### Calculated minimum direct gaps of crystals of three elements

Listed below are 8 crystals of three elements with their minimum direct gaps, as obtained from r2SCAN calculations in GPAW. Unlike the other columns, the mean atomic mass is determined by the composition alone and does not come from the calculations.

```
crystal	structure	minimum direct gap (eV)	mean atomic mass (u)
Zn3SeS2	Imm2	2.3	56.54
CdTiO3	Pna2_1	2.7	41.65
Cd3SeS2	R3	1.3	80.05
ZnHg2Te3	Imm2	0.2	141.56
Li2ZnGe	F-43m	0.9	37.97
ZrTiO4	Pmma	2.6	33.85
Al2Ge2O7	C2/c	4.4	28.29
Zn4SeS3	P3m1	2.2	54.58
```

Crystals with a larger minimum direct gap tend to have a lower mean atomic mass. Against this tendency, the mean atomic mass of Zn3SeS2 (56.54 u) is higher than that of Li2ZnGe (37.97 u), even though the minimum direct gap of Zn3SeS2 (2.3 eV) is larger than that of Li2ZnGe (0.9 eV). Averaged over the 3 crystals that contain oxygen, the minimum direct gap is 3.2 eV. For the other crystals the average is 1.4 eV. Among the listed crystals, the minimum direct gap of Al2Ge2O7 is largest and that of ZnHg2Te3 is smallest, with 4.4 eV and 0.2 eV respectively.